**Screening of crystals that contain yttrium by band gaps**

For this screening we calculated the band gaps of 12 crystals that contain yttrium using rVV10 as implemented in Quantum ESPRESSO 7.5, and the results are collected in the table. All calculations start from structures relaxed earlier with r2SCAN. The column with the mean atomic mass needs no calculation, since it follows from the chemical formula.

```
crystal,structure,mean atomic mass (u),band gap (eV)
NaYSe2,R-3m,67.5,1.791
Na3Y3Se5S,Cm,63.6,1.850
NaYSeS,Cm,55.7,1.989
YGaIn2N4,Pm,55.5,0.554
Na3Y3Se2S4,P-1,51.8,2.081
YCl3,P6_3/m,48.8,3.925
YAl3Ni,Pnma,45.7,0.000
NaYS2,R-3m,44.0,2.251
YNbO4,C2/m,41.0,3.398
YSc5N6,P2/m,33.1,0.000
YSc2Al3N6,P2/m,28.7,0.791
YAl5N6,P2/m,25.7,1.981
```

NaYSeS and YAl5N6 have nearly the same band gap (1.989 eV and 1.981 eV), but their values of mean atomic mass differ clearly: 55.7 u against 25.7 u. The mean atomic mass does not follow the band gap in any obvious way here. Averaged over the 4 crystals that contain nitrogen, the band gap is 0.832 eV. For the others it is 2.161 eV.